The elastic constant C33, Fermi velocity, elastic constant C13 and elastic constant C12 shown for these 9 crystals that contain oxygen are calculated values, obtained with PBEsol in VASP.

```
crystal,C33 (GPa),mean Fermi velocity (×10⁵ m/s),C13 (GPa),C12 (GPa)
KO2 (I4/mmm),94.8,1.3,6.0,31.47
TlCuO2 (P-4m2),80.0,1.4,94.5,100.15
InAuO2 (R-3m),339.9,1.9,114.6,81.71
LiVO2 (P4/mmm),606.3,3.6,82.2,216.40
MgFeO2 (P4/mmm),217.6,3.9,36.2,154.67
PdGeO2 (P4/mmm),137.9,4.0,75.5,164.37
Hf2CO (P-3m1),408.3,4.2,120.3,118.27
PtGeO2 (R-3m),440.5,4.4,143.3,111.08
HfTiCO (P4/mmm),570.5,6.3,84.5,235.17
```

At the top stands HfTiCO, whose Fermi velocity of 6.3 ×10⁵ m/s is the highest in the table. At the other end lies KO2, at 1.3 ×10⁵ m/s. Sorting the table by elastic constant C12 reveals a broad trend: crystals with a higher elastic constant C12 mostly have a higher Fermi velocity too. LiVO2 and PtGeO2 do not fit the pattern. The elastic constant C12 of LiVO2, 216.40 GPa, is higher than that of PtGeO2, 111.08 GPa, but its Fermi velocity is lower: 3.6 ×10⁵ m/s versus 4.4 ×10⁵ m/s.